### The distance to the site's neighbours and substitution energy of point defects in crystals that contain indium

Here are 11 point defects in crystals that contain indium with their distance to the site's neighbours and substitution energy. Every value comes from a MACE-MPA-0 calculation run in MACE.

| crystal | crystal structure | defect | mean distance to neighbours (Å) | substitution energy (eV) |
|---|---|---|---|---|
| Zr3In2Ag3 | Pmm2 | Zn-doped, cell of 32 atoms | 3.02 | 0.3 |
| Ti3In3Ir2 | P-62m | Nb-doped, cell of 24 atoms | 2.94 | 0.7 |
| SrIn2As2 | P6_3/mmc | Pb-doped, cell of 30 atoms | 2.89 | 1.5 |
| InAgSe2 | R-3m | Cd-doped, cell of 28 atoms | 2.87 | 0.4 |
| In2SbP | R3m | Sn-doped, cell of 28 atoms | 2.78 | 0.4 |
| AlGa3In2As6 | P3m1 | Hg-doped, cell of 48 atoms | 2.66 | 1.4 |
| AlInP2 | P-4m2 | Cd-doped, cell of 32 atoms | 2.58 | 1.2 |
| Al2InAsP2 | P3m1 | Ge-doped, cell of 24 atoms | 2.47 | 1.6 |
| AlGa4InP6 | P3m1 | Fe-doped, cell of 36 atoms | 2.31 | 1.4 |
| YAlInN3 | P3m1 | C-doped, cell of 24 atoms | 2.28 | 2.9 |
| InCu3O2 | R-3m | N-doped, cell of 24 atoms | 1.82 | 2.5 |

C-doped YAlInN3 has the highest substitution energy in the table, at 2.9 eV, and Zn-doped Zr3In2Ag3 the lowest, at 0.3 eV. There is a clear tendency here for a higher substitution energy to come with a smaller distance to the site's neighbours.

The trend does not hold for Pb-doped SrIn2As2 and Cd-doped AlInP2. With 1.5 eV against 1.2 eV, Pb-doped SrIn2As2 is the one whose substitution energy is higher, but its distance to the site's neighbours is larger (2.89 Å against 2.58 Å). Among the 5 crystals that contain aluminium, the mean substitution energy is 1.7 eV. The remaining crystals average 1.0 eV.

The defects here are neutral, and their energies refer to atoms exchanged with the pure elements.